**Defect formation energy and density of states near the Fermi level of point defects in crystals that contain silicon**

Consider the 12 point defects in crystals that contain silicon in the table below, whose defect formation energy and density of states near the Fermi level have been obtained from PBEsol calculations run in the unnamed code.

| crystal | crystal structure | defect | defect formation energy (eV) | DOS within 0.4 eV of the Fermi level (states/eV per atom) |
|---|---|---|---|---|
| Si9GeC4 | Cm | C-on-Si antisite (site 9 of 9), cell of 42 atoms | 0.77 | 0.16 |
| WSiGe2O8 | Cmm2 | O vacancy (site 2 of 4), cell of 23 atoms | 4.33 | 0.18 |
| W2Si3Ge | Cmmm | W vacancy (next to 10 Si), cell of 23 atoms | 3.53 | 0.23 |
| BaMg2Zn2Si3 | P-4m2 | Zn vacancy, cell of 31 atoms | 1.12 | 0.24 |
| SiGe3Sn4 | Pm | Ge vacancy (site 3 of 3), cell of 31 atoms | 1.72 | 0.26 |
| TiSi2 | Cmcm | Si vacancy (8-fold site), cell of 29 atoms | 1.56 | 0.33 |
| CoNiSi4 | R-3m | Ni-on-Si antisite (4-fold site), cell of 24 atoms | 1.03 | 0.37 |
| Zr2PtIr3Si4 | P-4m2 | Zr-on-Ir antisite (4-fold site), cell of 40 atoms | 1.36 | 0.37 |
| MnPd5Si | P4/mmm | Pd vacancy (11-fold site), cell of 27 atoms | 1.85 | 0.40 |
| Ti4Si3Ge | P2/m | Ti-on-Si antisite (site 2 of 3), cell of 32 atoms | 0.83 | 0.69 |
| ThSi | P6_3/mmc | Th vacancy, cell of 31 atoms | 4.79 | 0.91 |
| CeCo2Si2 | I4/mmm | Ce vacancy, cell of 24 atoms | 4.31 | 1.22 |

The defect formation energy is highest for the Th vacancy in ThSi, at 4.79 eV, and lowest for the C-on-Si antisite in Si9GeC4, at 0.77 eV. If we compare the density of states near the Fermi level with the defect formation energy, no clear pattern emerges from these crystals. In what follows the defects are neutral, and the energies assume that atoms are exchanged with the pure elements.